**Crystals of space group Cm: band gap and effective electron mass**

The table below lists 7 crystals of space group Cm with their band gap and effective electron mass. All values were calculated with vdW-DF-cx in SIESTA 5.4.2. We did not relax the structures with the same method. They had already been relaxed with PBEsol.

| crystal | band gap (eV) | electron mass (mₑ) |
|---|---|---|
| Sc4InBN6 | 1.220 | 0.636 |
| Y2SiGeO7 | 4.536 | 0.478 |
| Sc4GaInN6 | 0.965 | 0.415 |
| Sc4AlInN6 | 0.802 | 0.393 |
| YSc4InN6 | 0.471 | 0.296 |
| Si3GeSn | 0.341 | 0.232 |
| Al2GaInSe6 | 0.515 | 0.150 |

Among these crystals, Y2SiGeO7 has the largest band gap (4.536 eV) and Si3GeSn the smallest (0.341 eV). If you compare pairs of crystals, the one with the larger band gap mostly also has the larger effective electron mass. An example that breaks the pattern: Y2SiGeO7 (band gap 4.536 eV, effective electron mass 0.478 mₑ) and Sc4InBN6 (band gap 1.220 eV, effective electron mass 0.636 mₑ). Although the band gap of Y2SiGeO7 is larger, its effective electron mass is smaller.